## Crystals that contain caesium: minimum direct gaps

We run the unnamed code with HSE06 on 11 crystals that contain caesium and report their calculated minimum direct gaps in the table. We take the crystal structures as relaxed with PBEsol and do not relax them again. Unlike the other columns, the mean atomic mass depends only on the formula.

| crystal | structure | minimum direct gap (eV) | mean atomic mass (u) |
|---|---|---|---|
| Cs2GePbBr6 | Fm-3m | 1.45 | 103 |
| CsSnI3 | cubic perovskite | 0.34 | 126 |
| Cs2InBiBr6 | Fm-3m | 0.73 | 107 |
| Cs2TaNbO6 | P4/mmm | 2.47 | 64 |
| Cs4HfGeCl12 | R-3m | 3.96 | 67 |
| Cs2PdI6 | Fm-3m | 0.53 | 126 |
| Cs4GeSnCl12 | R-3m | 3.71 | 64 |
| CsGeI3 | cubic perovskite | 0.57 | 117 |
| Cs3AlF6 | Fm-3m | 8.74 | 54 |
| Cs2NbCuSe4 | Fddd | 2.91 | 92 |
| Cs2CuAgO2 | C2/m | 2.42 | 78 |

A higher mean atomic mass tends to go with a smaller minimum direct gap in this set. Cs4HfGeCl12 and Cs2TaNbO6 run against this tendency: Cs4HfGeCl12 has the higher mean atomic mass of the two (67 u against 64 u), yet its minimum direct gap, 3.96 eV, is larger than that of Cs2TaNbO6, 2.47 eV. For the 3 crystals that contain iodine, the mean minimum direct gap is 0.48 eV, while the remaining crystals average 3.30 eV.